Scope: 14 crystals of space group R-3m. Quantities: density and elastic constant C11. Method: SevenNet-l3i5, run in SevenNet. Some of these crystals exist only on paper, and calculations of this kind do not show which ones can be made.

```
crystal	density (g/cm³)	C11 (GPa)
CoIrSi4	7.15	176.7
Sn2SeS3	4.49	56.2
Co6Cu	8.94	290.9
CoNi6Pt	10.99	325.0
Rh3Ge2Se2	8.54	104.6
Y2Hf2InN5	8.37	261.6
NiRuSi4	5.25	161.3
Mn2HgIr4Ge	16.16	306.8
Mn2Co4HgGe	10.25	288.2
Ba2CuO2F	4.75	63.8
Nb2CoNiSi2	6.42	229.4
Mg2ScGa3O8	4.58	258.2
CaLi2Mn3O8	3.43	202.6
Ti2Al3	3.48	83.4
```

The density and the elastic constant C11 tend to rise together. Where the density is higher, the elastic constant C11 is mostly higher. The tendency does not hold for Rh3Ge2Se2 and Mg2ScGa3O8. Although Rh3Ge2Se2 has the higher density, 8.54 g/cm³ against 4.58 g/cm³, its elastic constant C11 of 104.6 GPa is lower than the 258.2 GPa of Mg2ScGa3O8. CaLi2Mn3O8 and Ti2Al3 have nearly the same density (3.43 g/cm³ and 3.48 g/cm³) but clearly different elastic constants C11 (202.6 GPa and 83.4 GPa). The elastic constant C11 ranges from 56.2 GPa for Sn2SeS3 to 325.0 GPa for CoNi6Pt. Averaged over the 5 crystals that contain cobalt, the elastic constant C11 is 262.0 GPa. Over the remaining crystals it is 166.5 GPa.